Calculated lattice parameter a, density and formation energy for crystals of space group I4_1/a

The table lists lattice parameter a, density and formation energy for 7 crystals of space group I4_1/a, calculated with PET-OMat-S in UPET 0.3.1. The mean atomic mass is not a calculated result. It follows from the formula.

| crystal | a (Å) | density (g/cm³) | mean atomic mass (u) | formation energy (eV/atom) |
|---|---|---|---|---|
| HfV2H4 | 5.42 | 8.24 | 40.63 | -0.3188 |
| ZrV2H4 | 5.46 | 5.58 | 28.16 | -0.3437 |
| TiNbS4 | 6.05 | 3.90 | 44.84 | -0.8265 |
| In4Ni | 6.13 | 7.38 | 103.59 | -0.0529 |
| HfSnS4 | 6.21 | 5.55 | 70.91 | -0.8307 |
| BaMoS4 | 6.48 | 3.44 | 60.25 | -1.0099 |
| HfSnSe4 | 6.57 | 6.78 | 102.18 | -0.6784 |

The formation energy ranges from -1.0099 eV/atom for BaMoS4 to -0.0529 eV/atom for In4Ni. Crystals with a higher formation energy mostly have a higher density.

The comparison between ZrV2H4 and HfSnSe4 breaks the pattern. The formation energy is -0.3437 eV/atom for ZrV2H4 and -0.6784 eV/atom for HfSnSe4, but the density of ZrV2H4, 5.58 g/cm³, is lower than the 6.78 g/cm³ found for HfSnSe4. Of the entries, 3 contain sulfur. Their formation energy averages -0.8890 eV/atom, that of the others -0.3484 eV/atom.